We calculated density and volume per atom for 10 crystals of space group C2/m that contain platinum. The method was EAM. The program was LAMMPS. The results are listed below. The column of mean atomic mass comes from the chemical formula alone.

| crystal | density (g/cm³) | volume per atom (Å³) | mean atomic mass (u) |
|---|---|---|---|
| PdPt | 17.0 | 14.737 | 151 |
| Fe4NiPd2Pt | 11.3 | 12.681 | 86 |
| Ni5Pt | 12.1 | 11.204 | 81 |
| AgAuPt2 | 18.5 | 15.579 | 174 |
| Pd3Pt2 | 16.0 | 14.702 | 142 |
| Co2NiPt3 | 16.4 | 12.825 | 127 |
| Ni7Pt | 11.3 | 11.094 | 76 |
| Au5Pt | 18.5 | 17.676 | 197 |
| Au2PdPt12 | 20.6 | 15.295 | 189 |
| Co3Pt2 | 15.1 | 12.465 | 113 |

A larger volume per atom tends to go with a higher mean atomic mass. Compare Fe4NiPd2Pt with Co3Pt2. The volume per atom of Fe4NiPd2Pt, 12.681 Å³, is larger than the 12.465 Å³ of Co3Pt2. The mean atomic mass of Fe4NiPd2Pt, 86 u, is lower than the 113 u of Co3Pt2. This goes against the tendency. The volume per atom ranges from 11.094 Å³ for Ni7Pt to 17.676 Å³ for Au5Pt.